Table of crystals of space group C2/m that contain oxygen with their band gaps

Calculations with WC, run in GPAW, provide the band gaps of the 13 crystals of space group C2/m that contain oxygen in the table below. A relaxation with PBEsol precedes these calculations and supplies the structures. The mean atomic mass in the table follows from the formula rather than from the calculations.

| crystal | band gap (eV) | mean atomic mass (u) |
|---|---|---|
| ScAlO3 | 4.16 | 24.0 |
| LiNbO3 | 3.62 | 29.6 |
| HfSi3O8 | 3.22 | 32.6 |
| Si3SnO8 | 3.10 | 27.6 |
| ZrSi3O8 | 2.80 | 25.3 |
| Zr2HfTiO8 | 2.50 | 44.7 |
| SiGe3O8 | 2.20 | 31.2 |
| ScAlCu2O4 | 2.02 | 32.9 |
| GaInO3 | 1.38 | 46.5 |
| ScGaCu2O4 | 1.32 | 38.2 |
| ScInCu2O4 | 1.15 | 43.9 |
| Sr2RuSnO6 | 0.00 | 49.1 |
| CdBi2O6 | 0.00 | 69.6 |

In the series ScAlCu2O4 2.02 eV, ScGaCu2O4 1.32 eV, ScInCu2O4 1.15 eV, only one element changes, moving down its group, and the band gap decreases at every step. In most cases, a crystal with a higher mean atomic mass shows a smaller band gap. The tendency does not hold for LiNbO3 and ZrSi3O8. Although LiNbO3 has a higher mean atomic mass (29.6 u against 25.3 u), its band gap is larger than that of ZrSi3O8 (3.62 eV against 2.80 eV).